### Comparing maximum atomic spin moment and gap between filled and empty levels among chlorine-doped crystals that contain oxygen

The following table gives calculated values for the maximum atomic spin moment and gap between filled and empty levels of 12 chlorine-doped crystals that contain oxygen. The calculations were carried out in VASP with r2SCAN.

| crystal | crystal structure | defect | max. spin moment of an atom (μB) | gap between filled and empty levels (eV) |
|---|---|---|---|---|
| Ni2SiO4 | spinel | Cl-doped, cell of 28 atoms | 1.6 | 0.00 |
| BaWO4 | I4_1/a | Cl-doped, cell of 24 atoms | 0.7 | 1.32 |
| KBe2BO3F2 | R32 | Cl-doped, cell of 36 atoms | 0.3 | 2.38 |
| TiO2 | Pbcn | Cl-doped, cell of 24 atoms | 0.4 | 0.14 |
| LiNO3 | R-3c | Cl-doped, cell of 30 atoms | 0.3 | 1.52 |
| MnHO2 | P2_1/c | Cl-doped, cell of 32 atoms | 4.3 | 0.00 |
| LiBO2 | P2_1/c | Cl-doped, cell of 32 atoms | 0.3 | 2.07 |
| LuScSi2O7 | C2 | Cl-doped, cell of 33 atoms | 0.6 | 0.08 |
| LuScAl2O6 | P-3m1 | Cl-doped, cell of 30 atoms | 0.2 | 0.00 |
| Nb4Ag2O11 | R3c | Cl-doped, cell of 34 atoms | 0.2 | 0.00 |
| Li3AsO4 | Pmn2_1 | Cl-doped, cell of 32 atoms | 0.3 | 1.02 |
| LiNbO2 | P6_3/mmc | Cl-doped, cell of 32 atoms | 0.2 | 0.00 |

Knowing the gap between filled and empty levels of a crystal in this table does not allow a reliable guess at its maximum atomic spin moment.